Minimum direct gaps of crystals of three elements

The table lists the minimum direct gaps of 13 crystals of three elements, calculated with revPBE in PySCF. Structures were not relaxed with the method used here but earlier, with PBE+D3(BJ). The mean atomic mass is not a result of the calculations. It follows directly from the formula.

| crystal | structure | minimum direct gap (eV) | mean atomic mass (u) |
|---|---|---|---|
| TiSnS4 | P-3m1 | 0.543 | 49.1 |
| MoSeS | P-6m2 | 0.832 | 69.0 |
| WSeS | P-6m2 | 0.962 | 98.3 |
| WMoTe4 | Cm | 0.965 | 131.7 |
| W2TeS3 | P3m1 | 1.074 | 98.6 |
| W2Se3S | P2/m | 1.188 | 106.1 |
| WMoS4 | P-6m2 | 1.546 | 68.0 |
| MoSeS | P-3m1 | 1.610 | 69.0 |
| HfSeS | P3m1 | 1.661 | 96.5 |
| WSeS | P-3m1 | 1.756 | 98.3 |
| WSeS | R3m | 1.807 | 98.3 |
| TaSbCl8 | P2 | 2.060 | 58.6 |
| TaInCl8 | P2 | 2.593 | 57.9 |

TaInCl8 has the largest minimum direct gap in the table, 2.593 eV, and TiSnS4 the smallest, 0.543 eV. Sorting by mean atomic mass does not bring the minimum direct gap into any recognisable order for this set. For the 10 crystals that contain sulfur, the minimum direct gap averages 1.298 eV. The other crystals average 1.873 eV.